Computed values of density, volume per atom and formation energy for crystals of three elements

The table below lists the density, volume per atom and formation energy of 13 crystals of three elements, as calculated with PBEsol in VASP 6.6.1.

\begin{tabular}{lrrrr}
\hline
crystal & structure & density (g/cm³) & volume per atom (Å³) & formation energy (eV/atom) \\
\hline
Cu2AgPd & P4/mmm & 10.513 & 13.5 & -0.040 \\
Al4Ni3Pt & Pm & 7.867 & 12.6 & -0.689 \\
NbPbO3 & I4/m & 7.565 & 15.3 & -2.013 \\
AlGa5Bi6 & P3m1 & 7.104 & 31.7 & 0.084 \\
TaSbO5 & Pmc2\_1 & 6.580 & 13.8 & -2.100 \\
NbV3C4 & Pm-3m & 6.482 & 9.4 & -0.490 \\
HfSn3O8 & Cm & 6.453 & 14.2 & -2.113 \\
Cd4Te3S & Pm & 6.059 & 29.6 & -0.313 \\
Al4WC5 & R-3m & 6.017 & 9.7 & 0.305 \\
Ga3In5P8 & C2 & 4.772 & 22.4 & -0.061 \\
Zn4GeBr4 & P-43m & 4.568 & 26.4 & -0.248 \\
SrSi6N8 & Imm2 & 3.463 & 11.8 & -1.265 \\
Li2MnF6 & P-42\_1m & 3.001 & 11.2 & -2.430 \\
\hline
\end{tabular}

If the crystals are sorted by formation energy, the values of volume per atom show no recognisable trend. Of the crystals listed, Al4WC5 has the highest formation energy (0.305 eV/atom), while Li2MnF6 has the lowest formation energy (-2.430 eV/atom).